For 6 films with (11-20) faces that contain hydrogen, the table gives the surface energy, electron affinity, band gap and ionisation energy as calculated with PBEsol in the unnamed plane-wave code.

| crystal | crystal structure | film | surface energy (J/m²) | electron affinity (eV) | band gap (eV) | ionisation energy (eV) |
|---|---|---|---|---|---|---|
| CdHClO(11-20) | P6_3mc | 9.1 Å | 0.4 | 4.116 | 2.9 | 7.03 |
| Cd2H2BrClO2(11-20) | P3m1 | 9.2 Å | 0.4 | 4.212 | 2.6 | 6.82 |
| Li2HCl(11-20) | R-3m | 15.0 Å | 0.3 | 1.781 | 3.7 | 5.45 |
| ScZn2Te3H(11-20) | P-6m2 | 7.8 Å | 0.2 | 4.554 | 0.7 | 5.24 |
| SrCdSnH2(11-20) | P3m1 | 9.5 Å | 0.6 | 3.807 | 0.5 | 4.32 |
| RbGaSbH(11-20) | P3m1 | 8.7 Å | 0.4 | 2.776 | 1.4 | 4.21 |

The largest band gap belongs to Li2HCl(11-20), with 3.7 eV. At the other end, the band gap of SrCdSnH2(11-20) is smallest, with 0.5 eV. The band gap and the ionisation energy follow a common tendency, with a larger band gap generally going with a higher ionisation energy.

Compared with CdHClO(11-20), Li2HCl(11-20) has a larger band gap (3.7 eV against 2.9 eV) but a lower ionisation energy (5.45 eV against 7.03 eV), contrary to the trend. For the 3 crystals that contain chlorine, we find a mean band gap of 3.1 eV. The remaining crystals average 0.9 eV.